## Table of minimum direct gaps: crystals that contain germanium

Calculations with r2SCAN in GPAW 26.7.0 give the minimum direct gaps of the 9 crystals that contain germanium collected in the table. The crystal structures had been relaxed beforehand with another method, rev-vdW-DF2. Note the difference in kind: the mean atomic mass comes from the formula, not from the calculations.

```
crystal     structure  mean atomic mass (u)  minimum direct gap (eV)
MgGeSn2O4          Cm                  49.8                     1.36
Ge4Se3S          Pmm2                  69.9                     0.84
GeSnTeSe           Pm                  99.5                     0.77
GeSnS2         P2_1/m                  63.9                     1.09
GeF2           rutile                  36.9                     3.29
ScGe2SbSe5       P3m1                  78.5                     0.76
InGe2BiTe5       P3m1                 123.0                     0.75
ZnGeSn2O4          Cm                  54.9                     1.42
InGeBi3Te7       P3m1                 142.3                     0.73
```

The largest minimum direct gap in the table belongs to GeF2, at 3.29 eV, and the smallest to InGeBi3Te7, at 0.73 eV. By and large, the mean atomic mass falls as the minimum direct gap rises in this table, so that a larger minimum direct gap usually means a lower mean atomic mass. An exception is GeSnTeSe: its minimum direct gap is larger than that of ScGe2SbSe5 (0.77 eV against 0.76 eV), yet its mean atomic mass is higher (99.5 u against 78.5 u). Averaged over the 3 crystals that contain tellurium, the minimum direct gap is 0.75 eV. Over the remaining crystals it is 1.46 eV. Although ScGe2SbSe5 and InGe2BiTe5 are almost alike in minimum direct gap (0.76 eV against 0.75 eV), they are clearly apart in mean atomic mass, with 78.5 u and 123.0 u.